Computed formation energies for crystals of two elements

The following 8 crystals of two elements are shown with formation energies. The calculations used PBEsol and were run in the unnamed plane-wave code. Unlike the other values, the mean atomic mass follows directly from the formula.

| crystal | structure | mean atomic mass (u) | formation energy (eV/atom) |
|---|---|---|---|
| CaO | CsCl type | 28.0 | -2.582 |
| W5Ge3 | I4/mcm | 142.1 | 0.128 |
| BaO | CsCl type | 76.7 | -2.338 |
| AlH3 | R-3c | 7.5 | -0.031 |
| FeAl | CsCl type | 41.4 | -0.335 |
| Rh2Ge | Pnma | 92.8 | -0.494 |
| SrO | CsCl type | 51.8 | -2.437 |
| NaSe | P6_3/mmc | 51.0 | -0.804 |

The formation energy is highest for W5Ge3 (0.128 eV/atom) and lowest for CaO (-2.582 eV/atom). The formation energy does not follow the mean atomic mass in any clear way. The formation energy climbs steadily in the series CaO -2.582 eV/atom, SrO -2.437 eV/atom, BaO -2.338 eV/atom, in which one element moves down its group.